Crystals that contain carbon: density of states near the Fermi level and mean nearest-neighbour distance

The density of states near the Fermi level and mean nearest-neighbour distance of 16 crystals that contain carbon were calculated with revTPSS in VASP and are listed below. The column of mean atomic mass is derived from the formula alone.

```
crystal,mean atomic mass (u),DOS within 0.2 eV of the Fermi level (states/eV per atom),mean nearest-neighbour distance (Å)
Nb2GaC (P6_3/mmc),66.9,0.42,2.34
ZrTaSiC (R3m),78.1,0.60,2.34
HfTiAsC (P3m1),78.3,0.74,2.32
HfTaC2 (P-3m1),95.9,0.29,2.29
Hf2CN (P4/mmm),95.7,0.21,2.28
Hf2Ta3C5 (C2/m),96.0,0.26,2.24
HfC (P6_3/mmc),95.3,0.08,2.21
HfTiCN (R3m),63.1,0.30,2.20
Ti2Ta3C5 (C2/m),69.9,0.30,2.18
FeRe2SnC (P4/mmm),111.8,0.70,2.16
Ti2VC3 (P-3m1),30.5,0.33,2.12
Mn2FeSnC (P4/mmm),59.3,0.81,2.08
MoC (zinc blende),54.0,0.59,2.02
Si2GeC (Pmn2_1),35.2,0.15,2.02
Si3C (P3m1),24.1,0.24,2.02
MgAlB2C2 (Pmm2),16.2,0.19,1.85
```

The mean nearest-neighbour distance tends to be larger where the mean atomic mass is higher. FeRe2SnC and Nb2GaC go against this. FeRe2SnC has the higher mean atomic mass (111.8 u against 66.9 u), yet its mean nearest-neighbour distance is smaller: 2.16 Å against 2.34 Å.